### Crystals that contain caesium: formation energy and mean nearest-neighbour distance

The table below lists the formation energy and mean nearest-neighbour distance of 17 crystals that contain caesium, as calculated with PET-OMat-S+D3(BJ) in UPET 0.3.1. The mean atomic mass is included for reference. It is derived from the formula, not from the calculations.

```
crystal                 formation energy (eV/atom)  mean atomic mass (u)  mean nearest-neighbour distance (Å)
Cs5Sr2Bi2Sb (I4mm)                           −0.55                   138                                3.737
CsRbSr2I6 (P4/mmm)                           −1.88                   116                                3.440
CsKSn2I6 (P4/mmm)                            −1.17                   117                                3.335
CsRbGe2I6 (P4/mmm)                           −1.09                   113                                3.189
Cs2GePbBr6 (Fm-3m)                           −1.46                   103                                3.042
Cs4ZrHfI8Br4 (C2/m)                          −1.71                   119                                3.035
Cs2SnPbCl6 (P4/m)                            −1.77                    80                                2.966
Cs2TiAg2Te4 (P4_2/mcm)                       −0.69                   116                                2.943
Cs2ZnSnBr6 (I4/m)                            −1.48                    93                                2.909
Cs4ZrHfIBr11 (Cm)                            −1.94                   100                                2.907
CsRbTl2BrCl5 (Imm2)                          −1.53                    88                                2.884
CsVBr3 (P6_3/mmc)                            −1.48                    85                                2.860
Cs2InAgBr3Cl3 (Fmm2)                         −1.54                    83                                2.858
CsKGe2Cl6 (P4/mmm)                           −1.58                    53                                2.820
CsRbK2Se6 (Cm)                               −0.83                    77                                2.811
CsGaS2 (C2/c)                                −1.16                    67                                2.626
CsPt2S3 (R-3m)                               −0.74                   103                                2.546
```

In general, a larger mean nearest-neighbour distance goes together with a higher mean atomic mass. Cs2SnPbCl6 and CsPt2S3 form an exception: with mean nearest-neighbour distance values of 2.966 Å and 2.546 Å, the mean atomic mass of Cs2SnPbCl6 (80 u) is lower than that of CsPt2S3 (103 u).